### Density, formation energy, Young's modulus and Poisson's ratio for crystals of 5 elements: calculated values

The table below lists density, formation energy, Young's modulus and Poisson's ratio for 9 crystals of 5 elements, all calculated with PBE+D3(BJ) in the unnamed code.

```
crystal              density (g/cm³)  formation energy (eV/atom)  Young's modulus (GPa)  Poisson's ratio
W2Mo2TeSe6S (P3m1)              8.26                      −0.592                  103.0           0.1959
ZrHf2TeSeS4 (Cm)                6.03                      −1.472                   58.2           0.2059
Zr2TiSnN4Cl4 (Fmm2)             3.99                      −1.359                   65.8           0.2242
Al4B4AsP3N4 (P-6m2)             2.73                      −0.375                  123.0           0.2519
SiGe2SnSe4S4 (Pm)               4.78                      −0.330                   56.1           0.2577
AlGa2Tl3TeSe5 (Cm)              6.35                      −0.347                   37.9           0.2616
Al2GaTl3TeSe5 (Cm)              6.14                      −0.382                   36.9           0.2634
InBi2SbTe4S2 (Pm)               6.93                      −0.308                   46.3           0.2807
Cd2Bi2BrClO4 (Pm)               6.93                      −1.238                   46.9           0.3249
```

At one end of the Young's modulus range we find Al4B4AsP3N4 with 123.0 GPa, and at the other end Al2GaTl3TeSe5 with 36.9 GPa. As a rule, crystals with a higher Poisson's ratio here have a lower Young's modulus, though not every pair follows it. Look at Al4B4AsP3N4 and ZrHf2TeSeS4 to see that the rule is not strict: Al4B4AsP3N4 has a higher Poisson's ratio (0.2519 against 0.2059), but a higher Young's modulus (123.0 GPa against 58.2 GPa). Likewise, when we compare Cd2Bi2BrClO4 with AlGa2Tl3TeSe5, we see a higher Poisson's ratio for Cd2Bi2BrClO4 (0.3249 vs. 0.2616) together with a higher Young's modulus (46.9 GPa vs. 37.9 GPa).